Included here are 15 crystals of two elements, each with its volume per atom, entropy at 298 K and heat capacity at 300 K. The calculations were carried out in Quantum ESPRESSO at the PBEsol level.

| crystal | volume per atom (Å³) | entropy at 298 K (J/(K·mol of atoms)) | isobaric heat capacity at 300 K (J/(K·mol of atoms)) |
|---|---|---|---|
| ZrB2 (P6/mmm) | 10.08 | 11.63 | 16.1 |
| Be5Pd (F-43m) | 8.79 | 13.59 | 17.5 |
| Si7Ge (P-43m) | 20.32 | 21.03 | 20.4 |
| InN (rock salt) | 12.49 | 24.11 | 21.7 |
| HfAl3 (I4/mmm) | 16.78 | 26.68 | 23.0 |
| AlRh (NiAs type) | 13.78 | 27.50 | 23.3 |
| MgPd (CsCl type) | 15.46 | 32.08 | 23.9 |
| Mg2Sn (antifluorite) | 25.41 | 34.29 | 24.1 |
| Nb3Ir (Pm-3n) | 16.66 | 33.36 | 24.3 |
| TaW (CsCl type) | 16.48 | 34.81 | 24.5 |
| YPd3 (Cu3Au type) | 16.73 | 37.56 | 24.9 |
| CaI2 (Pnnm) | 39.76 | 50.63 | 25.0 |
| Ta7W (Im-3m) | 17.32 | 39.52 | 25.2 |
| PbS (rock salt) | 25.71 | 44.94 | 25.2 |
| LaHg2 (P6/mmm) | 25.26 | 53.00 | 26.2 |

As a rule, though not without exception, a larger volume per atom is accompanied by a higher entropy at 298 K in this set. One counter-example is Si7Ge, whose volume per atom of 20.32 Å³ is larger than the 16.48 Å³ of TaW. Even so, its entropy at 298 K is lower, at 21.03 J/(K·mol of atoms) compared with 34.81 J/(K·mol of atoms). At 39.76 Å³, the volume per atom of CaI2 is the largest in the table, whereas that of Be5Pd, at 8.79 Å³, is the smallest.